For 8 point defects in crystals that contain oxygen we calculated the density of states near the Fermi level, distance to the site's neighbours and change in volume per atom with PBEsol in Quantum ESPRESSO, and the table collects those values.

| crystal | crystal structure | defect | DOS within 0.4 eV of the Fermi level (states/eV per atom) | mean distance to neighbours (Å) | change in volume (%) |
|---|---|---|---|---|---|
| CuO | zinc blende | 12.5% N | 1.0 | 1.83 | -0.94 |
| NiO | rock salt | 25% Al | 0.7 | 2.05 | 0.83 |
| LiInO | P4/mmm | N-doped, cell of 24 atoms | 0.2 | 2.17 | 0.87 |
| HfTiNO | R3m | 14.3% F | 0.4 | 2.39 | 1.06 |
| TiNbPb2O6 | P4/mmm | 16.7% N | 0.0 | 2.07 | 2.93 |
| CoPtO2 | R-3m | Se-doped, cell of 28 atoms | 0.5 | 2.02 | 3.79 |
| TiO | NiAs type | Pb-doped, cell of 36 atoms | 0.5 | 2.47 | 4.77 |
| Ba2ZrNbO6 | P4/mmm | 8.33% Cl | 0.2 | 2.47 | 4.80 |

For the distance to the site's neighbours, the 3 crystals that contain titanium give a mean of 2.31 Å, and all the others a mean of 2.11 Å. A crystal with a larger change in volume per atom here usually also has a larger distance to the site's neighbours, though it isn't a strict rule. Not every crystal fits, though. Se-doped CoPtO2 has a change in volume per atom of 3.79 % against 0.87 % for N-doped LiInO, but its distance to the site's neighbours, at 2.02 Å, is smaller than the 2.17 Å of N-doped LiInO.